The table gives calculated band gaps for 8 crystals that contain indium. The calculations were done in VASP at the r2SCAN level. We did not relax the structures in this step. They had already been relaxed with PBE. Unlike the other columns, the mean atomic mass is taken from the formula and not from the calculations.

| crystal | band gap (eV) | mean atomic mass (u) |
|---|---|---|
| Cs2InAgI6 (Fm-3m) | 0.00 | 124.99 |
| GaIn10Pb (C2) | 0.00 | 118.76 |
| InBSb2 (R3m) | 0.00 | 92.29 |
| InAgIN (I2_12_12_1) | 0.00 | 90.90 |
| AlIn4As4P (R3m) | 0.39 | 81.69 |
| Al4GaIn2As6P (Cm) | 1.39 | 63.41 |
| GaInN2 (P4/nmm) | 0.85 | 53.14 |
| Na2AlInSi4O12 (C2) | 4.93 | 24.61 |

The 3 crystals that contain aluminium have a mean band gap of 2.24 eV, compared with 0.17 eV for the others. Most of the time, the crystals whose mean atomic mass is higher are the ones whose band gap is smaller. Al4GaIn2As6P and GaInN2 depart from this pattern. The mean atomic mass is higher for Al4GaIn2As6P (63.41 u) than for GaInN2 (53.14 u), yet the band gap of Al4GaIn2As6P, at 1.39 eV, is larger than the 0.85 eV found for GaInN2.